The defect formation energy, maximum shift of a host atom and outward shift of the neighbours shown here for 12 oxygen vacancies are calculated values. MACE was used, with MACE-MPA-0 as the method.

```
crystal    crystal structure                                      defect  defect formation energy (eV)  max. shift of a host atom (Å)  mean outward shift of neighbours (Å)
LaYO3                   P3m1   O vacancy (4-fold site), cell of 29 atoms                          5.94                           0.16                                  0.08
Zr2HfGeO8                 Pm   O vacancy (site 4 of 8), cell of 23 atoms                          3.68                           0.50                                  0.15
ZrTiPb2O6               Amm2  O vacancy (next to 2 Ti), cell of 29 atoms                          4.57                           0.35                                  0.25
LaYH2O4                   Pm   O vacancy (site 1 of 4), cell of 31 atoms                          5.38                           0.25                                  0.15
Rb2Sn2O3                R-3m                 O vacancy, cell of 27 atoms                          3.97                           0.07                                  0.05
Si3GeO8                 Immm   O vacancy (site 2 of 3), cell of 35 atoms                          6.83                           0.23                                  0.16
CaZrTa2O8                 C2   O vacancy (site 2 of 4), cell of 23 atoms                          5.76                           0.40                                  0.06
MgO                    Pm-3n                 O vacancy, cell of 23 atoms                          0.89                           0.05                                  0.05
AlGaO3                   R3c                 O vacancy, cell of 39 atoms                          5.95                           0.50                                 −0.04
MgZn3O4                   Pm   O vacancy (site 4 of 4), cell of 31 atoms                          4.64                           0.81                                 −0.04
GeSn3O8                 Immm   O vacancy (site 2 of 3), cell of 23 atoms                          4.11                           0.73                                 −0.20
ZrHf2TiO8               Cmm2   O vacancy (site 2 of 4), cell of 23 atoms                          5.23                           0.35                                  0.27
```

The outward shift of the neighbours cannot be told from the defect formation energy here, since no clear relation between the two is found. For the O vacancy in ZrTiPb2O6 and the O vacancy in MgZn3O4, almost equal values of defect formation energy are found, 4.57 eV and 4.64 eV, while the outward shift of the neighbours differs clearly: 0.25 Å against −0.04 Å.